Calculated Debye temperature, maximum zone-centre phonon frequency without LO shift and Poisson's ratio of crystals that contain tantalum

For 6 crystals that contain tantalum, the Debye temperature, maximum zone-centre phonon frequency without LO shift and Poisson's ratio were calculated with PBE using SIESTA, and the results are collected in the following table.

| crystal | structure | elastic Debye temperature (K) | max. phonon at Γ, no LO shift (cm⁻¹) | Poisson's ratio |
|---|---|---|---|---|
| Ta3Nb | Fm-3m | 256.51 | 186.99 | 0.3644 |
| ZrTaCl6 | Fm-3m | 298.53 | 386.17 | 0.3038 |
| TaSi | Cmmm | 376.22 | 385.08 | 0.2870 |
| BaTaO3 | cubic perovskite | 449.94 | 535.79 | 0.2767 |
| TaAlRu2 | Heusler | 463.29 | 306.20 | 0.2664 |
| TaNbN2 | P-6m2 | 669.04 | 603.10 | 0.2157 |

The values of Debye temperature span the interval between Ta3Nb, at 256.51 K, and TaNbN2, at 669.04 K. Sorting the crystals by Poisson's ratio gives exactly the reverse of the order by Debye temperature, without exception.